Table of Young's modulus, Poisson's ratio and mean nearest-neighbour distance for crystals that contain mercury

For each of 12 crystals that contain mercury, the table gives Young's modulus, Poisson's ratio and mean nearest-neighbour distance. Values are results of PET-OMat-S calculations carried out with UPET 0.3.1.

| crystal | Young's modulus (GPa) | Poisson's ratio | mean nearest-neighbour distance (Å) |
|---|---|---|---|
| BaHg (CsCl type) | 35 | 0.2588 | 3.66 |
| Na4Li8HgPb3 (Pm-3m) | 34 | 0.2254 | 2.99 |
| Hg2TeSe (P-4m2) | 37 | 0.3282 | 2.78 |
| MgHg5Te3Se3 (P3m1) | 34 | 0.3418 | 2.75 |
| Zn3Cd4HgTe8 (C2) | 42 | 0.3086 | 2.74 |
| Hg6Se5S (P3m1) | 40 | 0.3401 | 2.68 |
| Hg4TeS3 (P-43m) | 40 | 0.3488 | 2.65 |
| Cd5HgSe4S2 (P3m1) | 42 | 0.3503 | 2.64 |
| Hg3SeS2 (I-4m2) | 43 | 0.3447 | 2.62 |
| MgHg3Ge2Se8 (C2) | 38 | 0.2629 | 2.49 |
| Ag2HgSiTeSe3 (Cm) | 38 | 0.3470 | 2.49 |
| GaAgHg2Se3S (Cm) | 43 | 0.3453 | 2.48 |

At the upper end of the mean nearest-neighbour distance range is BaHg with 3.66 Å. At the lower end is GaAgHg2Se3S with 2.48 Å. A higher Young's modulus mostly goes with a smaller mean nearest-neighbour distance in this set. A counterexample is Zn3Cd4HgTe8 against MgHg3Ge2Se8: its Young's modulus is higher (42 GPa against 38 GPa), but its mean nearest-neighbour distance of 2.74 Å is larger than the 2.49 Å of MgHg3Ge2Se8.